### Volume per atom and band gap of crystals of space group Fm-3m that contain chlorine

For this part of the report we calculated the volume per atom and band gap of 11 crystals of space group Fm-3m that contain chlorine using rev-vdW-DF2 in CP2K 2026.2, and the results are collected in the table. Unlike the other columns, the mean atomic mass is taken from the formula and not from the calculations.

| crystal | mean atomic mass (u) | volume per atom (Å³) | band gap (eV) |
|---|---|---|---|
| K2PbClF6 | 43.48 | 21.59 | 0.000 |
| Cs2InCuCl6 | 65.69 | 27.05 | 0.000 |
| Cs2PtCl6 | 74.84 | 29.82 | 1.750 |
| Cs2AlCuCl6 | 56.90 | 24.92 | 0.386 |
| Rb2PtCl6 | 64.30 | 26.99 | 1.604 |
| Cs2YCuCl6 | 63.10 | 28.07 | 2.309 |
| K2CuBiCl6 | 56.34 | 28.11 | 0.771 |
| K2CuAsCl6 | 42.94 | 24.80 | 0.357 |
| Cs2CuBiCl6 | 75.10 | 29.26 | 0.732 |
| K2CuSbCl6 | 47.62 | 27.23 | 0.484 |
| K2PtCl6 | 54.00 | 25.63 | 1.523 |

Crystals with a larger volume per atom mostly also have a higher mean atomic mass. One case that goes against this is K2CuBiCl6 compared with Cs2InCuCl6. With a volume per atom of 28.11 Å³ against 27.05 Å³, K2CuBiCl6 has the larger volume per atom, but its mean atomic mass of 56.34 u is lower than the 65.69 u of Cs2InCuCl6. Likewise, for K2CuSbCl6 and Cs2AlCuCl6 the volume per atom is larger for K2CuSbCl6 (27.23 Å³ against 24.92 Å³), but the mean atomic mass does not go along with it: 47.62 u for K2CuSbCl6 is lower than 56.90 u for Cs2AlCuCl6.